Table of defect formation energy and density of states near the Fermi level for point defects in crystals that contain hafnium

Each row gives defect formation energy and density of states near the Fermi level for one of 11 point defects in crystals that contain hafnium. The numbers were calculated with r2SCAN, using VASP.

```
crystal    crystal structure                                              defect  defect formation energy (eV)  DOS within 0.4 eV of the Fermi level (states/eV per atom)
ZrHf4C5                 C2/m                   Hf interstitial, cell of 31 atoms                         10.32                                                      0.202
Hf4BC3                 Pm-3m  Hf vacancy (next to 2 B and 4 C), cell of 31 atoms                          9.05                                                      0.309
Hf3ZnN                  Cmcm         Hf vacancy (14-fold site), cell of 29 atoms                          3.66                                                      0.562
Hf6Al2CN                C2/m                        Al vacancy, cell of 29 atoms                          3.07                                                      0.548
Hf2InC              P6_3/mmc                        In vacancy, cell of 31 atoms                          3.06                                                      0.350
Hf3CN2                P2_1/m                         C vacancy, cell of 23 atoms                          2.57                                                      0.259
Hf3TiN4                 C2/m          Hf vacancy (site 3 of 4), cell of 47 atoms                          2.26                                                      0.307
Zr2HfCN2                P3m1                         C vacancy, cell of 23 atoms                          2.23                                                      0.285
HfTaC2                  R-3m          C vacancy (next to 6 Hf), cell of 31 atoms                          2.00                                                      0.258
ZrHfTi2N4               C2/m                        Zr vacancy, cell of 31 atoms                          1.98                                                      0.311
HfAlNi                 P-62m          Ni vacancy (6-fold site), cell of 26 atoms                          1.71                                                      0.467
```

The table shows no clear link between density of states near the Fermi level and defect formation energy. The mean density of states near the Fermi level is 0.266 states/eV per atom for the 3 crystals that contain zirconium. It is 0.383 states/eV per atom for all other entries. Of all entries, the Hf vacancy in Hf3ZnN has the highest density of states near the Fermi level, 0.562 states/eV per atom. The Hf interstitial in ZrHf4C5 has the lowest one, 0.202 states/eV per atom. No charged defects are considered. Each energy is for atoms exchanged with the pure elements.